**Data set of formation energy, volume per atom and density for crystals that contain vanadium**

The formation energy, volume per atom and density given here for 13 crystals that contain vanadium were obtained by calculation, using r2SCAN as implemented in VASP. Please keep in mind that the mean atomic mass follows from the formula alone and did not come out of the calculations.

| crystal | formation energy (eV/atom) | mean atomic mass (u) | volume per atom (Å³) | density (g/cm³) |
|---|---|---|---|---|
| LiV2O5 (Pnma) | -2.6277 | 23.6 | 11.7 | 3.35 |
| MgV2ZnF10 (C2) | -3.2269 | 27.3 | 12.3 | 3.66 |
| VSi (rock salt) | 0.0239 | 39.5 | 14.5 | 4.54 |
| VCu3Se4 (P-43m) | -0.5806 | 69.7 | 21.8 | 5.30 |
| TiVN2 (P-3m1) | -1.5735 | 31.7 | 9.1 | 5.80 |
| Ti2TaVO8 (Pmmm) | -3.0915 | 38.0 | 10.8 | 5.86 |
| V3B2 (P4/mbm) | -0.7911 | 34.9 | 9.8 | 5.91 |
| VCrB2 (P-1) | -0.6516 | 31.1 | 8.6 | 6.02 |
| V4Ge5Sn (I-4) | 0.2168 | 68.6 | 18.1 | 6.28 |
| V6InSn (Pm-3) | 0.0073 | 67.4 | 15.1 | 7.41 |
| VPt2Si3 (Pmc2_1) | -0.6302 | 87.6 | 14.3 | 10.17 |
| V3Re (P4/mmm) | -0.3024 | 84.8 | 13.5 | 10.42 |
| VPdPt (Pmmm) | -0.4581 | 117.5 | 14.3 | 13.65 |

The formation energy and the volume per atom tend to go together in this table: a higher formation energy usually comes with a larger volume per atom. Not every pair follows the trend. VCrB2, whose formation energy is higher than that of MgV2ZnF10 (-0.6516 eV/atom versus -3.2269 eV/atom), has a volume per atom of 8.6 Å³, which is smaller than the 12.3 Å³ found for MgV2ZnF10. Of all crystals in the table, VCu3Se4 has the largest volume per atom (21.8 Å³) and VCrB2 the smallest (8.6 Å³).